**Crystals of space group Pm: effective electron mass and band gap**

Listed: effective electron mass and band gap of 7 crystals of space group Pm, computed with r2SCAN in GPAW. No calculation was needed for the mean atomic mass, which follows directly from the formula.

| crystal | electron mass (mₑ) | mean atomic mass (u) | band gap (eV) |
|---|---|---|---|
| MgZn6CdO8 | 0.2 | 41.1 | 1.2 |
| Al6Sb4AsP | 0.2 | 62.9 | 0.9 |
| SiGe4SnN8 | 0.3 | 39.2 | 2.4 |
| Bi4Se3SI4 | 0.4 | 134.4 | 1.9 |
| Lu3InO6 | 0.4 | 73.6 | 2.6 |
| Na2AsPH8O10 | 0.6 | 14.5 | 5.1 |
| Ca2Br3Cl | 0.8 | 59.2 | 5.1 |

A tendency is seen: as the band gap rises, the effective electron mass mostly rises with it. The trend is not followed by SiGe4SnN8 and Bi4Se3SI4. The band gap of SiGe4SnN8 is larger (2.4 eV, against 1.9 eV for Bi4Se3SI4), while the effective electron mass of SiGe4SnN8, at 0.3 mₑ, is smaller than the 0.4 mₑ of Bi4Se3SI4.